### Crystals that contain zinc: band gaps

Calculations with HSE06 in the unnamed plane-wave code give the band gaps of 8 crystals that contain zinc, collected in the table below. The atoms sit where a prior relaxation with PBE+D3(BJ) placed them. Of all the numbers in the table, only the mean atomic mass is fixed by the formula instead of calculated.

```
crystal        structure  mean atomic mass (u)  band gap (eV)
Zn2PBr              P3m1                  60.4            0.7
Zn6P3Br2Cl          P31m                  56.7            0.6
ZnSnO2              Imma                  54.0            2.1
ZnSnO2              P4mm                  54.0            2.2
ZnHgH3F             Amm2                  48.0            2.5
Sr2CaZn2Sb2O8     I4/mmm                  47.8            0.0
ZnO            rock salt                  40.7            2.6
Zn3Cu5O8            P4mm                  40.1            0.0
```

Set side by side, the band gaps and mean atomic masses in the table do not follow each other in any obvious way.